## Crystals that contain rhodium: volume per atom, formation energy and density

This section reports volume per atom, formation energy and density of 11 crystals that contain rhodium, computed with r2SCAN in the unnamed plane-wave code.

| crystal | structure | volume per atom (Å³) | formation energy (eV/atom) | density (g/cm³) |
|---|---|---|---|---|
| Rh2B | Pnnm | 11.93 | -0.296 | 10.054 |
| Al6Ni2PtRh3 | P4mm | 12.94 | -0.959 | 8.371 |
| Al6CoRh2Ru3 | Cmmm | 12.95 | -0.855 | 7.796 |
| Cu2AgRh | P4/mmm | 13.41 | 0.107 | 10.462 |
| TiRh7 | Fm-3m | 13.81 | -0.356 | 11.548 |
| TaCuRhRu | P4mm | 14.18 | -0.334 | 13.133 |
| RhIrMo6 | P-4m2 | 15.26 | -0.045 | 11.843 |
| ScRhGe | P-62m | 16.40 | -1.065 | 7.441 |
| Al5Rh | I4/mcm | 16.43 | -0.466 | 4.005 |
| HfRhSb | half-Heusler | 20.50 | -1.055 | 10.887 |
| In6Rh | P4/mmm | 23.88 | -0.144 | 7.867 |

In this table the volume per atom is largest for In6Rh and smallest for Rh2B, with values of 23.88 Å³ and 11.93 Å³. Sorting the crystals by volume per atom gives no systematic ordering of the density. Density is computed as mean atomic mass divided by volume per atom, with mass in u and volume in Å³. Multiplying by 1.6605 gives the value in g/cm³.